### Calculated defect formation energy, maximum shift of a host atom and outward shift of the neighbours: point defects in crystals that contain lanthanum

Each row is one of 8 point defects in crystals that contain lanthanum, with its defect formation energy, maximum shift of a host atom and outward shift of the neighbours as calculated with PBE in CP2K 2026.2.

| crystal | crystal structure | defect | defect formation energy (eV) | max. shift of a host atom (Å) | mean outward shift of neighbours (Å) |
|---|---|---|---|---|---|
| LaY2ScO6 | R3 | Sc-on-Y antisite (site 2 of 2), cell of 40 atoms | -0.128 | 0.134 | -0.097 |
| LaAl2Pb2 | P-3m1 | Al vacancy, cell of 29 atoms | 0.317 | 0.462 | -0.031 |
| LaTaO4 | Cmc2_1 | O vacancy (site 2 of 4), cell of 23 atoms | 6.367 | 0.308 | -0.021 |
| La2LuYO6 | P3m1 | O vacancy (next to 3 La and 1 Y), cell of 29 atoms | 6.451 | 0.096 | -0.004 |
| LaSe | rock salt | Se vacancy, cell of 31 atoms | 4.282 | 0.019 | 0.019 |
| LaHg | CsCl type | La vacancy, cell of 31 atoms | 0.434 | 0.176 | 0.049 |
| LaAlRu | Imma | Al-on-Ru antisite, +2.25% biaxial strain in the (001) plane, cell of 24 atoms | 0.335 | 0.234 | 0.070 |
| La2BiO2 | I4/mmm | La vacancy, cell of 24 atoms | 6.770 | 0.443 | 0.183 |

Knowing the outward shift of the neighbours of one of these crystals wouldn't let us guess its maximum shift of a host atom with any confidence. Of all the crystals here, the Al vacancy in LaAl2Pb2 gives the largest maximum shift of a host atom, 0.462 Å, and the Se vacancy in LaSe the smallest maximum shift of a host atom, 0.019 Å.

Every defect is neutral. Its energy is for atoms exchanged with the pure elements.